**Calculated density and mean nearest-neighbour distance for crystals of space group P4/mmm**

This table gives calculated density and mean nearest-neighbour distance of 17 crystals of space group P4/mmm. The calculations were done with PBEsol in ABINIT. Mean atomic mass follows from the formula alone and is not a result of the calculations.

| crystal | density (g/cm³) | mean nearest-neighbour distance (Å) | mean atomic mass (u) |
|---|---|---|---|
| ZrTiPb2O6 | 8.2 | 2.15 | 64.9 |
| Ba2TaBiO6 | 8.1 | 2.24 | 76.1 |
| Ba2HfGeO6 | 7.8 | 2.13 | 62.2 |
| Ag2IBr | 7.0 | 2.90 | 105.6 |
| NaPb | 6.9 | 3.38 | 115.1 |
| NaBi | 6.9 | 3.39 | 116.0 |
| BaZr2SnO6 | 6.2 | 2.24 | 53.4 |
| SrZr2SnO6 | 5.7 | 2.23 | 48.5 |
| Sr2CaBiN | 5.6 | 2.72 | 87.7 |
| TlPbI2Br | 5.5 | 3.25 | 149.1 |
| CaZr2SnO6 | 5.2 | 2.22 | 43.7 |
| Cs2AgSbI6 | 5.0 | 3.15 | 125.7 |
| In2BrF | 4.7 | 3.06 | 82.1 |
| TiAl | 3.9 | 2.80 | 37.4 |
| InH2F | 3.7 | 1.95 | 34.0 |
| CsKClF | 2.9 | 2.97 | 56.6 |
| Li4SO | 1.8 | 2.17 | 12.6 |

Crystals with larger mean nearest-neighbour distances mostly have higher mean atomic masses as well. TiAl and ZrTiPb2O6 go against this. TiAl has the larger mean nearest-neighbour distance (2.80 Å against 2.15 Å), yet its mean atomic mass, 37.4 u, is lower than that of ZrTiPb2O6, 64.9 u.